Change in volume per atom and distance to the site's neighbours for point defects in crystals that contain sulfur

This table collects 9 point defects in crystals that contain sulfur together with their change in volume per atom and distance to the site's neighbours. The values come from calculations with optB88-vdW, run in CP2K 2026.2.

```
crystal	crystal structure	defect	change in volume (%)	mean distance to neighbours (Å)
MoS2	P6_3/mmc	6.25% Cl	0.09	2.5490
Mo4Se5S3	Cm	20% P	-2.19	2.4183
ReMo3S8	Imm2	6.25% Sb	2.95	2.7881
TaS2	P6_3/mmc	25% Cl	-0.51	2.5424
HfS2	CdI2 type	Zr-doped, cell of 27 atoms	0.32	2.5755
Ir3S8	R-3	Se-doped, cell of 33 atoms	1.16	2.4546
PtS2	CdI2 type	5.56% Sb	0.36	2.6615
ZrTiS4	P-3m1	25% As, +1% biaxial strain in the (0001) plane	2.89	2.7399
TiSnS4	P-3m1	25% As	0.79	2.6255
```

The change in volume per atom runs from -2.19 % for Mo4Se5S3 with 20% P up to 2.95 % for ReMo3S8 with 6.25% Sb. Crystals with a larger distance to the site's neighbours mostly have a larger change in volume per atom as well. Zr-doped HfS2 and Se-doped Ir3S8 go against this. With 2.5755 Å, Zr-doped HfS2 has the larger distance to the site's neighbours (for Se-doped Ir3S8 it is 2.4546 Å), but the change in volume per atom of Zr-doped HfS2, 0.32 %, is smaller than that of Se-doped Ir3S8, 1.16 %.